Below, the maximum zone-centre phonon frequency without LO shift and Young's modulus of 10 crystals of two elements are shown. These values were obtained from MACE-MPA-0 calculations in MACE.

| crystal | max. phonon at Γ, no LO shift (cm⁻¹) | Young's modulus (GPa) |
|---|---|---|
| Al7Ni3 (Im-3m) | 360 | 154 |
| NbAl12 (Im-3) | 308 | 100 |
| AlNi (CsCl type) | 275 | 185 |
| V7Ir (I4/mmm) | 256 | 183 |
| InAs (zinc blende) | 206 | 54 |
| Cr7Mo6 (R-3m) | 205 | 187 |
| InCo2 (C2/m) | 188 | 99 |
| MnPt3 (Cu3Au type) | 188 | 243 |
| NiRu (P4/mmm) | 169 | 293 |
| AuSn3 (Cu3Au type) | 94 | 11 |

A clear link between Young's modulus and maximum zone-centre phonon frequency without LO shift is not seen here. Nearly equal Young's modulus does not mean equal maximum zone-centre phonon frequency without LO shift here. NbAl12 has 100 GPa and 308 cm⁻¹. InCo2 has 99 GPa and 188 cm⁻¹.